Computed mean nearest-neighbour distance and effective hole mass for crystals of space group P-43m

Collected here are the mean nearest-neighbour distance and effective hole mass of 6 crystals of space group P-43m. None of the values is taken from experiment, since each was obtained in an SCAN calculation with GPAW.

| crystal | mean nearest-neighbour distance (Å) | hole mass (mₑ) |
|---|---|---|
| ZnCd3Te4 | 2.7122 | 0.2 |
| Cd4SeS3 | 2.5536 | 0.3 |
| ZnCd3S4 | 2.4142 | 0.4 |
| Zn4SeS3 | 2.3454 | 0.4 |
| Be4SeS3 | 2.1319 | 0.4 |
| GaAl3N4 | 1.9018 | 0.6 |

Of all the crystals listed, ZnCd3Te4 shows the largest mean nearest-neighbour distance (2.7122 Å) and GaAl3N4 the smallest (1.9018 Å). A general tendency emerges from the data, in that a smaller mean nearest-neighbour distance is usually found in crystals with a larger effective hole mass.